Below you will find 11 crystals that contain sulfur. Their maximum zone-centre phonon frequency without LO shift and minimum optical phonon frequency were calculated with r2SCAN, and VASP was the program used. The mean atomic mass in the table is not a calculated result. It follows directly from the chemical formula.

\begin{tabular}{lrrrr}
\hline
crystal & structure & max. phonon at Γ, no LO shift (cm⁻¹) & mean atomic mass (u) & min. optical phonon at Γ (cm⁻¹) \\
\hline
AlAgSeS & R3m & 548 & 61.5 & 44.0 \\
Cd2TeS & P-4m2 & 231 & 96.1 & 42.4 \\
CdPbSeS & P3m1 & 267 & 107.7 & 19.7 \\
AuCSN & P6\_3mc & 2231 & 63.8 & -89.3 \\
Hg2SeS & R3m & 240 & 128.1 & 19.0 \\
HgPb2TeS2 & P3m1 & 229 & 134.5 & 28.0 \\
CdHg3Te3S & Pmm2 & 228 & 141.1 & 15.6 \\
CoS & NiAs type & 326 & 45.5 & 109.2 \\
MnCr2S4 & spinel & 365 & 41.0 & 133.3 \\
ScCuSO & Pmm2 & 465 & 39.1 & 112.0 \\
NiS & NiAs type & 294 & 45.4 & 96.6 \\
\hline
\end{tabular}

The highest minimum optical phonon frequency belongs to MnCr2S4, at 133.3 cm⁻¹. At the other end sits AuCSN, whose minimum optical phonon frequency of −89.3 cm⁻¹ is the lowest in the table. As a general pattern, the mean atomic mass tends to be lower where the minimum optical phonon frequency is higher. Some crystals may not follow it. Not every pair follows it. Compare HgPb2TeS2 and AuCSN: the minimum optical phonon frequency of HgPb2TeS2 is 28.0 cm⁻¹, that of AuCSN is −89.3 cm⁻¹, but for the mean atomic mass we find 134.5 u for HgPb2TeS2 and 63.8 u for AuCSN, so the mean atomic mass of HgPb2TeS2 is higher.

As a beginner, you may be surprised to see negative phonon frequencies in this table. They are how imaginary frequencies are written, and they show that the structure is not stable in this form. These results do not tell us which of the crystals can be made. Some of them have only ever existed on paper.